**Distance to the site's neighbours and change in volume per atom for a set of point defects in crystals that contain antimony**

This table collects calculated distance to the site's neighbours and change in volume per atom for 7 point defects in crystals that contain antimony. The calculations were carried out in CP2K with rev-vdW-DF2.

\begin{tabular}{lrrrr}
\hline
crystal & crystal structure & defect & mean distance to neighbours (Å) & change in volume (\%) \\
\hline
In4SbP3 & P-43m & Ge-doped, cell of 32 atoms & 2.6097 & -1.251 \\
LiSbS2 & C2/c & 12.5\% Sn, +0.5\% biaxial strain in the (100) plane & 2.7839 & -0.479 \\
Al2Ga2Sb2AsP & Pm & 12.5\% Si & 2.5452 & 0.062 \\
Mo6SbS8 & R-3 & 6.25\% Cl & 2.5662 & 1.044 \\
AlSb & Cmc2\_1 & 12.5\% Te, +0.5\% biaxial strain in the (11-20) plane & 2.7879 & 1.224 \\
LiSb & P4/mmm & Ga-doped, cell of 32 atoms & 3.2031 & 1.347 \\
In4Sb3As & P-43m & 25\% Sn & 2.8908 & 3.299 \\
\hline
\end{tabular}

There is a general tendency for the change in volume per atom to be larger where the distance to the site's neighbours is larger. Ge-doped In4SbP3 goes against this. Its distance to the site's neighbours is larger than that of Al2Ga2Sb2AsP with 12.5% Si (2.6097 Å against 2.5452 Å), yet its change in volume per atom is smaller (−1.251 % against 0.062 %). Another case that does not fit is LiSbS2 with 12.5% Sn against Mo6SbS8 with 6.25% Cl. Although LiSbS2 with 12.5% Sn has the larger distance to the site's neighbours, at 2.7839 Å rather than 2.5662 Å, its change in volume per atom of −0.479 % is smaller than the 1.044 % calculated for Mo6SbS8 with 6.25% Cl. In4Sb3As with 25% Sn comes out with the largest change in volume per atom in the table, 3.299 %, whilst Ge-doped In4SbP3 has the smallest change in volume per atom, −1.251 %.